Below are calculated values of Fermi velocity, maximum zone-centre phonon frequency without LO shift and mean nearest-neighbour distance for 8 crystals of space group P4/mmm. The calculations used WC in SIESTA.

\begin{tabular}{lrrr}
\hline
crystal & mean Fermi velocity (×10⁵ m/s) & max. phonon at Γ, no LO shift (cm⁻¹) & mean nearest-neighbour distance (Å) \\
\hline
ZrTiN2 & 7.5 & 580 & 2.21 \\
TiGa & 4.2 & 265 & 2.78 \\
TiVCN & 4.9 & 653 & 2.08 \\
TiAl & 3.6 & 313 & 2.80 \\
InAgO & 5.6 & 337 & 2.29 \\
TaNbC2 & 8.7 & 623 & 2.23 \\
TiNbCN & 7.2 & 615 & 2.17 \\
AlIn3 & 10.3 & 185 & 3.13 \\
\hline
\end{tabular}

Crystals with a larger mean nearest-neighbour distance mostly have a lower maximum zone-centre phonon frequency without LO shift. The tendency has exceptions. TiAl has a larger mean nearest-neighbour distance than TiGa, at 2.80 Å against 2.78 Å. Yet its maximum zone-centre phonon frequency without LO shift is higher, at 313 cm⁻¹ against 265 cm⁻¹.